Calculated distance to the site's neighbours, gap between filled and empty levels, maximum atomic spin moment and change in volume per atom of bismuth-doped crystals that contain oxygen

The following table gives distance to the site's neighbours, gap between filled and empty levels, maximum atomic spin moment and change in volume per atom for 7 bismuth-doped crystals that contain oxygen. Each value is a calculated one. The method is PBE, and the program is VASP 6.6.1.

| crystal | crystal structure | defect | mean distance to neighbours (Å) | gap between filled and empty levels (eV) | max. spin moment of an atom (μB) | change in volume (%) |
|---|---|---|---|---|---|---|
| HfGeO4 | P6_3mc | Bi-doped, cell of 36 atoms | 2.096 | 0.48 | 0.20 | 3.756 |
| Si2GeO6 | C2 | Bi-doped, cell of 36 atoms | 2.108 | 0.47 | 0.16 | 3.804 |
| Zr2TiSiO8 | I-4m2 | Bi-doped, cell of 48 atoms | 2.110 | 0.45 | 0.27 | 1.479 |
| SiO2 | R32 | Bi-doped, cell of 27 atoms | 2.147 | 0.41 | 0.18 | 3.792 |
| Mg2GeSnO6 | R3 | Bi-doped, cell of 40 atoms | 2.245 | 0.06 | 0.16 | 1.415 |
| SrTiO3 | P4mm | Bi-doped, cell of 30 atoms | 2.178 | 0.05 | 0.20 | 6.616 |
| ZnSnO3 | R3c | Bi-doped, cell of 40 atoms | 2.236 | 0.00 | 0.14 | 1.968 |

Bi-doped HfGeO4 has the largest gap between filled and empty levels in the table, 0.48 eV. Bi-doped ZnSnO3 has the smallest, 0.00 eV. There is an inverse trend between the gap between filled and empty levels and the distance to the site's neighbours. Crystals with a larger gap between filled and empty levels mostly show a smaller distance to the site's neighbours. Bi-doped Mg2GeSnO6 and Bi-doped SrTiO3 go against this trend. Bi-doped Mg2GeSnO6 has the larger gap between filled and empty levels of the two, 0.06 eV against 0.05 eV. Yet its distance to the site's neighbours is larger: 2.245 Å against 2.178 Å. A mean gap between filled and empty levels of 0.44 eV holds for the 3 crystals that contain silicon. The other crystals have a mean gap between filled and empty levels of 0.15 eV.